For 7 crystals of space group C2/m, the band gap, volume per atom and effective hole mass were calculated with PBEsol, using VASP 6.6.1. The values are collected below. The mean atomic mass needs no calculation of the crystal. It is fixed by the chemical formula.

| crystal | band gap (eV) | volume per atom (Å³) | mean atomic mass (u) | hole mass (mₑ) |
|---|---|---|---|---|
| InAg7S4 | 0.6 | 23.3 | 83.18 | 0.6 |
| LuYO3 | 4.1 | 12.9 | 62.37 | 0.9 |
| Mg3Zn2Se5 | 0.4 | 19.5 | 59.85 | 0.4 |
| AgAsO2 | 1.8 | 15.0 | 53.70 | 3.1 |
| Y3Ga4N7 | 1.6 | 11.9 | 45.98 | 0.6 |
| Sc4GaInN6 | 1.0 | 11.2 | 37.37 | 0.5 |
| Ca2Ti2MnO8 | 1.8 | 11.9 | 27.60 | 3.0 |

No crystal here has a band gap above that of LuYO3, which is 4.1 eV, and none has one below that of Mg3Zn2Se5, which is 0.4 eV. As a tendency, the crystals with the larger band gaps are also those with the larger effective hole masses, with some exceptions. LuYO3 and AgAsO2 go the other way. Although the band gap of LuYO3 is larger (4.1 eV versus 1.8 eV), its effective hole mass of 0.9 mₑ is smaller than the 3.1 mₑ found for AgAsO2.